**Results for surface energy and minimum direct gap of films that contain thorium**

In the table that follows, 9 films that contain thorium are listed together with their surface energy and minimum direct gap, as calculated with PBEsol in the unnamed plane-wave code.

| crystal | crystal structure | film | surface energy (J/m²) | minimum direct gap (eV) |
|---|---|---|---|---|
| ThNa2F6(10-10) | P-62m | 10.4 Å | 0.24 | 6.63 |
| ThCl4(110) | I4_1/amd | 9.0 Å | 0.29 | 3.75 |
| ThSeO(100) | P4/nmm | 4.0 Å | 0.65 | 2.96 |
| ThGeO4(100) | I4_1/amd | 10.9 Å | 0.78 | 3.65 |
| ThTi2O6(010) | C2/m | 3.8 Å | 0.79 | 3.34 |
| ThSO(100) | P4/nmm | 7.9 Å | 1.10 | 2.13 |
| ThSiO4(110) | I4_1/amd | 5.0 Å | 1.14 | 3.88 |
| ThAgPO(100) | P4/nmm | 4.0 Å | 1.24 | 0.16 |
| Th2CeO6(001) | Immm | 5.8 Å | 1.41 | 1.58 |

A tendency is seen for the surface energy to decrease as the minimum direct gap increases: crystals with a larger minimum direct gap mostly show a lower surface energy. Comparison of ThSiO4(110) with ThSeO(100) shows a departure from this pattern. The minimum direct gap of ThSiO4(110) is larger (3.88 eV compared with 2.96 eV), whereas its surface energy is higher (1.14 J/m² compared with 0.65 J/m²). The surface energy ranges from 0.24 J/m² for ThNa2F6(10-10) to 1.41 J/m² for Th2CeO6(001).